The table lists the volume per atom, Poisson's ratio and transverse speed of sound of 13 crystals that contain arsenic, calculated with SevenNet-l3i5 in SevenNet. Unlike the other columns, the mean atomic mass is fixed by the formula.

```json
[
  {"crystal": "TaNb5As2P4", "structure": "Imm2", "volume per atom (Å³)": 16.775, "mean atomic mass (u)": 76.60, "Poisson's ratio": 0.283, "transverse speed of sound (km/s)": 3.479},
  {"crystal": "B5As4P", "structure": "R3m", "volume per atom (Å³)": 13.559, "mean atomic mass (u)": 38.47, "Poisson's ratio": 0.289, "transverse speed of sound (km/s)": 3.676},
  {"crystal": "Al4In4Sb3AsP4", "structure": "Cm", "volume per atom (Å³)": 27.297, "mean atomic mass (u)": 70.71, "Poisson's ratio": 0.295, "transverse speed of sound (km/s)": 2.433},
  {"crystal": "Pb2SbAs3O12", "structure": "P312", "volume per atom (Å³)": 13.769, "mean atomic mass (u)": 52.94, "Poisson's ratio": 0.299, "transverse speed of sound (km/s)": 2.731},
  {"crystal": "Mn3FeAs4", "structure": "Pm", "volume per atom (Å³)": 14.115, "mean atomic mass (u)": 65.04, "Poisson's ratio": 0.306, "transverse speed of sound (km/s)": 2.536},
  {"crystal": "InAs", "structure": "wurtzite", "volume per atom (Å³)": 29.548, "mean atomic mass (u)": 94.87, "Poisson's ratio": 0.312, "transverse speed of sound (km/s)": 2.006},
  {"crystal": "Al5GaSb3As3", "structure": "Pm", "volume per atom (Å³)": 27.128, "mean atomic mass (u)": 66.22, "Poisson's ratio": 0.322, "transverse speed of sound (km/s)": 2.387},
  {"crystal": "Cr2AlAs", "structure": "P2_1", "volume per atom (Å³)": 13.712, "mean atomic mass (u)": 51.47, "Poisson's ratio": 0.330, "transverse speed of sound (km/s)": 3.058},
  {"crystal": "Cd2Si2SbAs3", "structure": "C2", "volume per atom (Å³)": 26.327, "mean atomic mass (u)": 78.44, "Poisson's ratio": 0.347, "transverse speed of sound (km/s)": 1.876},
  {"crystal": "Ni3PtAs8", "structure": "R-3", "volume per atom (Å³)": 16.773, "mean atomic mass (u)": 80.88, "Poisson's ratio": 0.352, "transverse speed of sound (km/s)": 2.254},
  {"crystal": "Cd2Si2Sb3As", "structure": "C2", "volume per atom (Å³)": 29.627, "mean atomic mass (u)": 90.15, "Poisson's ratio": 0.354, "transverse speed of sound (km/s)": 1.657},
  {"crystal": "GaInBiAs", "structure": "P3m1", "volume per atom (Å³)": 31.958, "mean atomic mass (u)": 117.11, "Poisson's ratio": 0.355, "transverse speed of sound (km/s)": 1.402},
  {"crystal": "CdSnAs2", "structure": "R-3m", "volume per atom (Å³)": 23.545, "mean atomic mass (u)": 95.24, "Poisson's ratio": 0.355, "transverse speed of sound (km/s)": 1.725}
]
```

The 3 crystals that contain phosphorus have a mean Poisson's ratio of 0.289, the others one of 0.333. Crystals with a higher Poisson's ratio mostly have a lower transverse speed of sound. Cr2AlAs goes against this: its Poisson's ratio is higher than that of Al4In4Sb3AsP4 (0.330 against 0.295), yet its transverse speed of sound is higher (3.058 km/s against 2.433 km/s). These calculations do not show whether all of these crystals can be made. Some exist only on paper.